The table gives calculated values of the formation energy and density for 9 crystals that contain strontium. The calculations were done in SevenNet 0.13.0 with SevenNet-l3i5.

| crystal | structure | formation energy (eV/atom) | density (g/cm³) |
|---|---|---|---|
| BaSrHgAs2 | P3m1 | -0.8208 | 6.03 |
| Sr2NbBiO6 | Pmm2 | -2.3285 | 5.40 |
| BaSrTi2O6 | P4mm | -3.1169 | 5.36 |
| BaSrTi2O6 | Amm2 | -3.1141 | 5.34 |
| Sr5CdO6 | Pmmm | -2.4430 | 5.28 |
| SrZrO3 | I4/mcm | -3.2321 | 5.23 |
| Sr3CaSc2Ru2O12 | R3 | -2.4598 | 5.06 |
| SrGa2Ge2O8 | P-3 | -2.0016 | 4.06 |
| SrAlGe | P-6m2 | -0.4765 | 4.02 |

In this table, there is no clear relation between the density and the formation energy. Among these crystals, the density is highest for BaSrHgAs2 (6.03 g/cm³) and lowest for SrAlGe (4.02 g/cm³).